Young's modulus and elastic constant C13 in a set of crystals that contain tantalum

Here we have 16 crystals that contain tantalum, and for each of them the Young's modulus and elastic constant C13 as calculated with PET-OMat-S. The calculations were run in UPET.

```json
[
  {"crystal": "HfTaSi2", "structure": "P4/mmm", "Young's modulus (GPa)": 126.73, "C13 (GPa)": 41.1},
  {"crystal": "LiYTa", "structure": "P6_3/mmc", "Young's modulus (GPa)": 53.70, "C13 (GPa)": 45.7},
  {"crystal": "Zr2TaP3", "structure": "I4/mmm", "Young's modulus (GPa)": 182.17, "C13 (GPa)": 50.2},
  {"crystal": "Ba2TaInO6", "structure": "P4/mmm", "Young's modulus (GPa)": 196.21, "C13 (GPa)": 76.6},
  {"crystal": "Hf3Ta2Si", "structure": "P6_3/mmc", "Young's modulus (GPa)": 150.85, "C13 (GPa)": 107.6},
  {"crystal": "Ta3Al4C6", "structure": "R-3m", "Young's modulus (GPa)": 334.38, "C13 (GPa)": 108.3},
  {"crystal": "Ta3Mn3Al2", "structure": "R3m", "Young's modulus (GPa)": 148.01, "C13 (GPa)": 110.0},
  {"crystal": "TaSeN", "structure": "P4/nmm", "Young's modulus (GPa)": 183.49, "C13 (GPa)": 114.1},
  {"crystal": "Ta2Ag", "structure": "I4/mcm", "Young's modulus (GPa)": 70.72, "C13 (GPa)": 132.2},
  {"crystal": "Ta2NbC3", "structure": "P-6", "Young's modulus (GPa)": 311.48, "C13 (GPa)": 137.1},
  {"crystal": "Ta4NbC4", "structure": "I4/m", "Young's modulus (GPa)": 405.53, "C13 (GPa)": 137.5},
  {"crystal": "Ta3Nb4N7", "structure": "I4/mmm", "Young's modulus (GPa)": 283.65, "C13 (GPa)": 151.6},
  {"crystal": "TaRuN", "structure": "P4/nmm", "Young's modulus (GPa)": 407.01, "C13 (GPa)": 158.9},
  {"crystal": "Ta6AlSiC4", "structure": "P-6m2", "Young's modulus (GPa)": 344.53, "C13 (GPa)": 166.7},
  {"crystal": "TaVIr2", "structure": "P4/mmm", "Young's modulus (GPa)": 312.95, "C13 (GPa)": 184.4},
  {"crystal": "Ta3NbN2", "structure": "P3m1", "Young's modulus (GPa)": 216.69, "C13 (GPa)": 196.2}
]
```

As a rule, though not a strict one, the crystals with a higher elastic constant C13 are also those with a higher Young's modulus. The tendency does not always hold. For Ta2Ag the elastic constant C13 is 132.2 GPa, for Ba2TaInO6 it is 76.6 GPa. The Young's modulus of Ta2Ag is 70.72 GPa, which is lower than the 196.21 GPa of Ba2TaInO6. We see the same kind of departure with Ta3NbN2 and Ta4NbC4. Here the elastic constant C13 is higher for Ta3NbN2 (196.2 GPa) than for Ta4NbC4 (137.5 GPa), and still the Young's modulus of Ta3NbN2 is lower, at 216.69 GPa as opposed to 405.53 GPa for Ta4NbC4. The highest elastic constant C13 in the table belongs to Ta3NbN2, at 196.2 GPa, and the lowest to HfTaSi2, at 41.1 GPa. Averaged over the 4 crystals that contain niobium, the elastic constant C13 comes to 155.6 GPa. For the remaining crystals the mean is 108.0 GPa. A close match in elastic constant C13 does not guarantee one in Young's modulus. Hf3Ta2Si and Ta3Al4C6, at 107.6 GPa and 108.3 GPa, have Young's moduli of 150.85 GPa and 334.38 GPa.